We ran PBEsol in VASP on 11 films that contain scandium. What came out is the surface energy, band gap and electron affinity you see in the table.

```
crystal           crystal structure    film  surface energy (J/m²)  band gap (eV)  electron affinity (eV)
KScO2(11-20)                   R-3m   8.0 Å                  1.106           2.54                   1.143
ScAlO3(11-20)                   R3m   6.4 Å                  1.434           3.70                   2.016
La2ScAlO6(11-20)                R-3   5.6 Å                  1.113           3.81                   2.063
ScInN2(100)                    C2/m  13.7 Å                  1.034           1.48                   2.714
YSc2N3(010)                    Immm   4.6 Å                  1.145           0.40                   2.715
Sc4InN5(010)                   Immm   4.5 Å                  1.173           0.97                   2.928
ScInO3(11-20)                  P3m1  11.8 Å                  1.300           2.14                   3.087
Sc2GaInN4(010)               P2_1/m   7.9 Å                  2.220           0.70                   3.362
Sc2AlN3(010)                   C2/c  13.9 Å                  2.716           0.38                   3.561
MgScSe2I(100)                 I-4m2   8.5 Å                  0.314           0.79                   4.349
Sc2Sb2Te5Se(010)                 Cm   8.0 Å                  0.556           0.32                   4.545
```

The surface energy runs from 0.314 J/m² for MgScSe2I(100) up to 2.716 J/m² for Sc2AlN3(010). What about the electron affinity and the surface energy? In this table I don't see a clear link between them. Split the table. The 5 crystals that contain nitrogen have a mean surface energy of 1.658 J/m². The others have 0.971 J/m².